The maximum atomic spin moment, maximum gap near the Fermi level and substitution energy in the following table were computed in Quantum ESPRESSO with PBE, for 8 aluminium-doped crystals.

\begin{tabular}{lrrrrr}
\hline
crystal & crystal structure & defect & max. spin moment of an atom (μB) & max. gap near the Fermi level (eV) & substitution energy (eV) \\
\hline
Mg2SiSnN4 & I-4 & Al-doped, cell of 32 atoms & 0.06 & 2.2 & -1.215 \\
ZnSnO3 & R-3 & Al-doped, cell of 40 atoms & 0.09 & 1.4 & -1.425 \\
GeO2 & P4\_12\_12 & Al-doped, cell of 24 atoms & 0.17 & 3.1 & -1.000 \\
TiGeO4 & Pnc2 & Al-doped, cell of 24 atoms & 0.18 & 2.4 & 2.668 \\
Ge3N4 & Fd-3m & Al-doped, cell of 28 atoms & 0.08 & 1.9 & -1.017 \\
Zr2SiSnO8 & I-4m2 & Al-doped, cell of 48 atoms & 0.12 & 3.3 & 2.291 \\
MgHfSi2O7 & C2 & Al-doped, cell of 33 atoms & 0.30 & 4.5 & 2.233 \\
ZnSnBr6 & – & Al-doped, sheet, cell of 32 atoms & 0.08 & 1.9 & -0.267 \\
\hline
\end{tabular}

- As a rule, a larger maximum gap near the Fermi level goes with a larger maximum atomic spin moment in this table, with some exceptions.
- Al-doped Mg2SiSnN4 and Al-doped ZnSnO3 go against this. The maximum gap near the Fermi level of Al-doped Mg2SiSnN4 is larger (2.2 eV against 1.4 eV), but its maximum atomic spin moment is smaller than that of Al-doped ZnSnO3 (0.06 μB against 0.09 μB).
- The smallest maximum gap near the Fermi level belongs to Al-doped ZnSnO3, at 1.4 eV. The largest belongs to Al-doped MgHfSi2O7, at 4.5 eV.

The defect energies assume neutral defects, with atoms exchanged with the pure elements.